Calculated ionisation energy and mean nearest-neighbour distance for films with (110) faces

Below are the ionisation energy and mean nearest-neighbour distance of 8 films with (110) faces. None of these values is measured: each was calculated with r2SCAN, using VASP 6.6.1.

```
crystal       crystal structure    film  ionisation energy (eV)  mean nearest-neighbour distance (Å)
Na2Se(110)         antifluorite  19.3 Å                     4.8                               2.8954
HgTe(110)           zinc blende   6.9 Å                     5.1                               2.7978
GeSnSe2(110)             Cmc2_1   4.2 Å                     5.6                               2.6032
ZrSeS(110)                 Imma  10.7 Å                     6.0                               2.5248
GaAs(110)           zinc blende   8.0 Å                     5.2                               2.4339
SrF2(110)              fluorite   4.1 Å                     7.4                               2.3830
TaAlO4(110)              I4_1md   4.6 Å                     8.3                               1.8353
Ge2N2O(110)              Cmc2_1  19.7 Å                     6.8                               1.7796
```

At the top of the range for mean nearest-neighbour distance is Na2Se(110), with 2.8954 Å. At the bottom is Ge2N2O(110), with 1.7796 Å. If the crystals are compared in pairs, the one with the higher ionisation energy usually has the smaller mean nearest-neighbour distance. GeSnSe2(110) and GaAs(110) go against this tendency. The ionisation energy is higher for GeSnSe2(110) (5.6 eV) than for GaAs(110) (5.2 eV), whereas the mean nearest-neighbour distance of GeSnSe2(110), 2.6032 Å, is larger than that of GaAs(110), 2.4339 Å.